## Computed values of lattice parameter b and density of states near the Fermi level for crystals of space group Pm that contain silicon

The following table holds calculated lattice parameter b and density of states near the Fermi level for 16 crystals of space group Pm that contain silicon. The calculations used PBE and were run in VASP 6.6.1.

| crystal | b (Å) | DOS within 0.2 eV of the Fermi level (states/eV per atom) |
|---|---|---|
| PdPt5SiGe2 | 3.58 | 0.233 |
| NiPt3Si4 | 3.57 | 0.280 |
| Zr2HfWSi4 | 3.81 | 0.530 |
| NiPt2IrSi4 | 3.54 | 0.258 |
| ZrTi3Si3Ge | 3.72 | 0.309 |
| CoNi3Si2Ge2 | 3.35 | 0.304 |
| Co3PdSi4 | 3.15 | 0.353 |
| TiPt3Si4 | 3.57 | 0.569 |
| TiCoPt2Si4 | 3.49 | 0.391 |
| TiNiPt2Si4 | 3.51 | 0.567 |
| ZrTi3Si2Ge2 | 3.70 | 0.440 |
| TiPdPt2Si4 | 3.53 | 0.582 |
| Ti2PtWSi4 | 3.66 | 0.431 |
| Zr2Mo2Si3Ge | 3.16 | 0.760 |
| Pd3IrSi4 | 3.46 | 0.233 |
| Pt3IrSi3Ge | 3.64 | 0.260 |

The table shows no clear relation between lattice parameter b and density of states near the Fermi level. Co3PdSi4 and Zr2Mo2Si3Ge have nearly the same lattice parameter b, 3.15 Å and 3.16 Å, but clearly different density of states near the Fermi level: 0.353 states/eV per atom against 0.760 states/eV per atom. Averaged over the 3 crystals that contain cobalt, the lattice parameter b is 3.33 Å. Over the remaining crystals it is 3.57 Å.